A look at maximum atomic spin moment and maximum gap near the Fermi level in germanium-doped crystals

Here are 6 germanium-doped crystals, with their maximum atomic spin moment and maximum gap near the Fermi level as calculated with HSE06@PBE using GPAW. Structural relaxation was done beforehand, with PBEsol.

| crystal | crystal structure | defect | max. spin moment of an atom (μB) | max. gap near the Fermi level (eV) |
|---|---|---|---|---|
| AlBN2 | Pmc2_1 | Ge-doped, cell of 32 atoms | 0.10 | 2.2 |
| Si3N4 | P31c | Ge-doped, cell of 28 atoms | 0.18 | 2.4 |
| LaB2ClO4 | P-1 | Ge-doped, cell of 32 atoms | 0.22 | 3.3 |
| LuAl3O6 | R3 | Ge-doped, cell of 40 atoms | 0.25 | 3.4 |
| LiAlO2 | R-3m | Ge-doped, +1% biaxial strain in the (0001) plane, cell of 52 atoms | 0.27 | 4.4 |
| Al2O3 | R-3c | Ge-doped, cell of 40 atoms | 0.28 | 4.3 |

Ge-doped Al2O3 tops the list for maximum atomic spin moment with 0.28 μB, while Ge-doped AlBN2 comes last with 0.10 μB. By and large, the larger the maximum gap near the Fermi level, the larger the maximum atomic spin moment. Not every pair fits. With a maximum gap near the Fermi level of 4.4 eV, Ge-doped LiAlO2 is ahead of Ge-doped Al2O3 at 4.3 eV, but its maximum atomic spin moment of 0.27 μB is smaller than the 0.28 μB of Ge-doped Al2O3.